# Calculated values of surface energy, mean nearest-neighbour distance and density of states near the Fermi level for films that contain zinc

The table lists 10 films that contain zinc together with their surface energy, mean nearest-neighbour distance and density of states near the Fermi level, calculated with PBEsol in VASP.

| crystal | crystal structure | film | surface energy (J/m²) | mean nearest-neighbour distance (Å) | DOS within 0.2 eV of the Fermi level (states/eV per atom) |
|---|---|---|---|---|---|
| ZnCuTe2(11-20) | P3m1 | 8.3 Å | 0.394 | 2.512 | 0.47 |
| Ca2ZnAg(010) | Amm2 | 6.1 Å | 0.746 | 2.858 | 0.89 |
| ZnNiSn2(11-20) | P-3m1 | 8.3 Å | 1.016 | 2.531 | 0.49 |
| ZnSnN2(11-20) | P-6m2 | 5.4 Å | 1.075 | 2.050 | 0.31 |
| ZnCu(110) | CsCl type | 12.3 Å | 1.350 | 2.516 | 0.29 |
| LaZnPd2(10-10) | P6_3/mmc | 3.8 Å | 1.515 | 2.591 | 0.64 |
| ZnCdPt2(110) | P4/mmm | 8.2 Å | 1.606 | 2.644 | 0.36 |
| Ti2ZnPd(110) | P4/mmm | 9.0 Å | 1.814 | 2.680 | 1.51 |
| Zn4Ni3Ag(010) | Cmmm | 18.0 Å | 1.993 | 2.488 | 0.43 |
| Hf2ZnRe(110) | Heusler | 9.2 Å | 2.083 | 2.736 | 0.74 |

Crystals with a higher density of states near the Fermi level tend to have a larger mean nearest-neighbour distance as well. The tendency does not hold for ZnCuTe2(11-20) and ZnCdPt2(110). With a density of states near the Fermi level of 0.47 states/eV per atom, ZnCuTe2(11-20) exceeds ZnCdPt2(110) (0.36 states/eV per atom), but the mean nearest-neighbour distance of ZnCuTe2(11-20), 2.512 Å, is smaller than that of ZnCdPt2(110), 2.644 Å. The highest density of states near the Fermi level in the table belongs to Ti2ZnPd(110), with 1.51 states/eV per atom, and the lowest to ZnCu(110), with 0.29 states/eV per atom.